Crystals of space group Fmm2 that contain phosphorus: calculated lattice parameter a, bulk modulus and transverse speed of sound

The following table summarizes calculated lattice parameter a, bulk modulus and transverse speed of sound for 7 crystals of space group Fmm2 that contain phosphorus. The calculations employed PET-OMat-S as implemented in UPET 0.3.1.

```
crystal        a (Å)  bulk modulus (GPa)  transverse speed of sound (km/s)
Mg6SbAs2P       8.75                43.2                             2.958
Al4Sb2AsP       8.37                59.6                             3.070
Al6Ag2As3PTe4   8.30                53.5                             2.177
Al6Ag2AsP3Te4   8.20                56.4                             2.351
Al2Ga2As3P      8.05                67.0                             3.183
Al2B2P3N        6.58               133.6                             5.454
In2B2SbP3       6.58                72.1                             2.054
```

With some exceptions, the crystals with a larger lattice parameter a show a lower bulk modulus. This tendency is not without exceptions. Although Al4Sb2AsP has the larger lattice parameter a (8.37 Å against 8.30 Å for Al6Ag2As3PTe4), its bulk modulus of 59.6 GPa is higher than that of Al6Ag2As3PTe4, 53.5 GPa.

The present calculations do not address whether each of these crystals can be prepared, and certain of them are purely hypothetical.